The mean nearest-neighbour distance and surface energy in this table come from PET-MAD-S 1.6 calculations in UPET 0.3.1 and cover 17 films with (010) faces.

```
crystal            crystal structure    film  mean nearest-neighbour distance (Å)  surface energy (J/m²)
TiGa6W(010)                     C2/m   7.6 Å                                 2.60                   1.47
WMo(010)                        Cmmm   6.7 Å                                 2.68                   3.27
ScTi2N3(010)                    Immm   6.4 Å                                 2.09                   1.47
Ga3In2P5(010)                     Cm   4.0 Å                                 2.34                   0.64
Al5As4P(010)                      Cm   8.0 Å                                 2.40                   0.86
NaNO2(010)                      Imm2  13.6 Å                                 1.53                   0.42
Mg2Cd3Te3Se2(010)                 Cm   6.7 Å                                 2.64                   0.39
TiSi2(010)                      Fddd   4.1 Å                                 2.46                   2.02
HfTiS4(010)                     Cmmm   8.4 Å                                 2.36                   0.21
WSiGe(010)                      Cmmm   8.1 Å                                 2.55                   1.61
PtIrGe2(010)                  Pmc2_1  18.8 Å                                 2.45                   1.81
MgZn2CdO4(010)                  Amm2  12.0 Å                                 1.94                   2.69
PbF2(010)                       Pnma   3.9 Å                                 2.29                   0.27
Ti3SeS2(010)                      Cm   9.8 Å                                 2.45                   1.48
YPt(010)                        Pnma   9.0 Å                                 2.84                   1.43
AlGa2B3N6(010)                    Cm   4.3 Å                                 1.57                   1.40
Sc3AlN4(010)                    C2/m   6.2 Å                                 1.98                   2.68
```

Mean nearest-neighbour distance ranges from 1.53 Å for NaNO2(010) up to 2.84 Å for YPt(010). Between surface energy and mean nearest-neighbour distance there is no clear pattern in this table.